Table: mean nearest-neighbour distance, Debye temperature and shear modulus, crystals that contain yttrium

Table of mean nearest-neighbour distance, Debye temperature and shear modulus, calculated with PW91 in SIESTA, covering 7 crystals that contain yttrium. Unlike the other columns, the mean atomic mass follows from the formula alone.

| crystal | structure | mean nearest-neighbour distance (Å) | elastic Debye temperature (K) | mean atomic mass (u) | shear modulus (GPa) |
|---|---|---|---|---|---|
| YGaN2 | P-4m2 | 2.10 | 361.29 | 46.66 | 36.35 |
| YAlIn2N4 | Cmmm | 2.23 | 523.52 | 50.19 | 89.66 |
| YSc2N3 | I4/mmm | 2.23 | 743.30 | 36.81 | 134.10 |
| Y2InN3 | P-3m1 | 2.41 | 495.45 | 55.78 | 85.53 |
| YGa2 | P6/mmm | 2.69 | 350.88 | 76.12 | 51.83 |
| YS | rock salt | 2.77 | 371.74 | 60.48 | 45.45 |
| YIn3 | Cu3Au type | 3.29 | 206.96 | 108.34 | 23.71 |

- Of all entries, YSc2N3 shows the highest Debye temperature (743.30 K) and YIn3 the lowest (206.96 K).
- The Debye temperature broadly follows the shear modulus: a higher shear modulus usually comes with a higher Debye temperature.
- Compare YGa2 with YGaN2: YGa2 has the higher shear modulus (51.83 GPa against 36.35 GPa) but the lower Debye temperature (350.88 K against 361.29 K).
- For the 4 entries that contain nitrogen, the mean Debye temperature comes to 530.89 K, against 309.86 K for the others.